**Crystals with the Heusler structure: net spin moments per atom**

For 10 crystals with the Heusler structure, the table gives the net spin moments per atom. The calculations used PBEsol as implemented in FLEUR. The structures used here had been relaxed with PBE. The mean atomic mass needs no calculation. It follows from the formula.

| crystal | net moment per atom (μB) | mean atomic mass (u) |
|---|---|---|
| Eu2HgBi | 3.7 | 178.4 |
| Eu2InHg | 3.5 | 154.8 |
| Li2GdIn | 1.8 | 71.5 |
| MnCo2Sb | 1.5 | 73.6 |
| MnCo2Ge | 1.3 | 61.4 |
| LiNdHg2 | 1.0 | 138.1 |
| MnFe2Ge | 0.8 | 59.8 |
| LiErHg2 | 0.6 | 143.8 |
| PrMgCd2 | 0.6 | 97.5 |
| Ta2CoW | 0.3 | 151.2 |

Of all entries, Eu2HgBi has the largest net spin moment per atom (3.7 μB). Ta2CoW has the smallest (0.3 μB). The net spin moment per atom and the mean atomic mass show no clear relation in this table. For the 4 crystals that contain mercury, the mean net spin moment per atom is 2.2 μB, against 1.1 μB for the rest.